Calculated values of maximum gap near the Fermi level, maximum shift of a host atom and outward shift of the neighbours are given for 9 point defects in crystals that contain molybdenum. All calculations were carried out in VASP 6.6.1 at the rev-vdW-DF2 level.

```
crystal    crystal structure                                                                          defect  max. gap near the Fermi level (eV)  max. shift of a host atom (Å)  mean outward shift of neighbours (Å)
WMoSe2S2               P-6m2                                              Se-on-S antisite, cell of 24 atoms                                0.85                            0.0                                   0.0
WMoTe4                  Pmma                                              Mo-on-W antisite, cell of 24 atoms                                0.75                            0.0                                   0.0
WMo3Te8                P-6m2                                W-on-Mo antisite (site 1 of 2), cell of 36 atoms                                0.72                            0.0                                   0.0
WMoTe3Se                P3m1                                              W-on-Mo antisite, cell of 24 atoms                                0.65                            0.0                                   0.0
WMoTeS3                 P3m1                                              S-on-Te antisite, cell of 24 atoms                                0.64                            0.0                                   0.0
WMoSe4                 P-6m2                                      Se vacancy (next to 3 W), cell of 23 atoms                                0.58                            0.1                                  -0.1
MoTeSe                 P-6m2  Se-on-Te antisite, −0.75% biaxial strain in the (0001) plane, cell of 24 atoms                                0.45                            0.0                                   0.0
Mo4Te5Se3                 Pm                                      Te vacancy (site 5 of 5), cell of 23 atoms                                0.21                            0.2                                  -0.1
MoTe2               P6_3/mmc            Te vacancy, −2% biaxial strain in the (0001) plane, cell of 23 atoms                                0.20                            0.1                                  -0.1
```

Of all entries, the Se-on-S antisite in WMoSe2S2 has the largest maximum gap near the Fermi level, at 0.85 eV, and the Te vacancy in MoTe2 the smallest, at 0.20 eV. The outward shift of the neighbours and the maximum gap near the Fermi level largely increase together: the larger the maximum gap near the Fermi level, the larger the outward shift of the neighbours in most cases. An exception to this tendency is the Se vacancy in WMoSe4: its maximum gap near the Fermi level is larger than that of the Se-on-Te antisite in MoTeSe (0.58 eV against 0.45 eV), yet its outward shift of the neighbours is smaller (-0.1 Å against 0.0 Å). Of the crystals listed, 6 contain tungsten. Their mean maximum gap near the Fermi level is 0.70 eV, against 0.29 eV for the remaining entries.